Calculated formation energy and mean nearest-neighbour distance of crystals that contain silicon

For each of 10 crystals that contain silicon the table gives formation energy and mean nearest-neighbour distance from PBEsol calculations run in VASP.

| crystal | structure | formation energy (eV/atom) | mean nearest-neighbour distance (Å) |
|---|---|---|---|
| TiSiO4 | P2 | -2.9541 | 1.676 |
| Ti2NiWSi4 | Pm | -0.4771 | 2.399 |
| Ti3Co2PtSi2Ge | Amm2 | -0.8426 | 2.397 |
| Ru2Si | Pnma | -0.4302 | 2.437 |
| ZrHfCo4Si3Ge | Amm2 | -0.7808 | 2.345 |
| Ti3Si3N8 | P-6 | -1.2581 | 1.789 |
| ZnSiAs2 | P4/mmm | 0.3356 | 2.810 |
| HfSi4C5 | R3m | -0.1414 | 1.915 |
| CoPtSi4 | I4_1/amd | -0.5664 | 2.343 |
| Sc2SiGeO7 | C2/m | -2.9517 | 1.757 |

Sorting by mean nearest-neighbour distance roughly sorts by formation energy as well, with higher formation energies mostly among crystals of larger mean nearest-neighbour distance. The tendency fails for Ti3Co2PtSi2Ge compared with HfSi4C5. Its mean nearest-neighbour distance is larger (2.397 Å against 1.915 Å), but its formation energy is lower (-0.8426 eV/atom against -0.1414 eV/atom).